## Table of lattice parameter b, degree of spin polarisation near the Fermi level and lattice parameter a: crystals of space group P2/m that contain nickel

Each row below is one of 11 crystals of space group P2/m that contain nickel, with its lattice parameter b, degree of spin polarisation near the Fermi level and lattice parameter a as calculated by VASP 6.6.1 using PBEsol.

```
crystal	b (Å)	degree of spin polarisation (%)	a (Å)
MnFeCoNi	2.440	42.37	4.25
CoNiPt2	2.669	67.18	4.49
MnCoNi2	2.493	0.36	4.21
Mn3Ni2Pd	2.881	52.51	4.23
CoNi2Cu	2.442	72.25	4.30
FeCo2Ni	2.466	59.67	4.26
Fe2NiPt	2.621	46.69	4.40
Fe5Ni3Pt2	2.587	38.02	6.26
Ni2Pt	2.635	59.33	4.40
MnFeNi3Pd3	3.707	44.61	5.19
Fe2NiIr	2.597	0.14	4.36
```

- The degree of spin polarisation near the Fermi level spans from 0.14 % for Fe2NiIr up to 72.25 % for CoNi2Cu.
- The degree of spin polarisation near the Fermi level does not follow the lattice parameter a in any obvious pattern within this set.
- For Fe2NiPt and Fe2NiIr the lattice parameter a is almost the same (4.40 Å versus 4.36 Å), yet the degree of spin polarisation near the Fermi level of Fe2NiPt is 46.69 % and that of Fe2NiIr is 0.14 %.